For 12 crystals of space group P312 that contain oxygen, the table shows lattice parameter a and effective electron mass. These are results of PBE calculations run in VASP 6.6.1. Whether every one of these crystals can actually be made is not something these calculations reveal. Some are known only on paper.

```
crystal,a (Å),electron mass (mₑ)
LiPdClO6,4.877,1.573
NbGeAsO6,5.161,0.615
LiNiIO6,4.969,2.687
CaMoGeO6,5.112,0.783
BaMoGeO6,5.200,0.803
ScGaCu2O4,5.437,0.584
BaNbSbO6,5.421,0.643
PbBiSbO6,5.537,0.436
LiNiClO6,4.683,2.702
AlInCu2O4,5.405,0.514
SrMoGeO6,5.156,0.807
HgSbAsO6,5.166,0.166
```

PbBiSbO6 has the largest lattice parameter a in the table, at 5.537 Å, and LiNiClO6 the smallest, at 4.683 Å. On the whole, the effective electron mass is smaller where the lattice parameter a is larger. Not every pair follows the tendency. ScGaCu2O4 has a larger lattice parameter a than HgSbAsO6 (5.437 Å and 5.166 Å), but its effective electron mass is larger (0.584 mₑ and 0.166 mₑ).